Calculated densities of states near the Fermi level of crystals that contain molybdenum

Listed here are 9 crystals that contain molybdenum with their densities of states near the Fermi level, calculated with PBE in ABINIT. The crystal structures had been relaxed beforehand with PBEsol. Unlike the other columns, the mean atomic mass comes from the formula, not from the calculations.

| crystal | mean atomic mass (u) | DOS within 0.2 eV of the Fermi level (states/eV per atom) |
|---|---|---|
| TiMoC (P31m) | 52 | 0.602 |
| WMo3 (P2/m) | 118 | 0.567 |
| Cr2WMoN4 (Pmm2) | 55 | 0.551 |
| Ti2Mo2C3 (R3m) | 46 | 0.538 |
| W2Mo (Fmmm) | 155 | 0.486 |
| MoN (NiAs type) | 55 | 0.459 |
| TiMoB3 (Cmcm) | 35 | 0.401 |
| HfWMo2N2 (P4mm) | 97 | 0.375 |
| WMoN2 (P6_3/mmc) | 77 | 0.358 |

Across the table, the density of states near the Fermi level does not predict the mean atomic mass in any clear way. Crystals that contain nitrogen (4 of them) have a mean density of states near the Fermi level of 0.436 states/eV per atom, compared with 0.519 states/eV per atom for the others.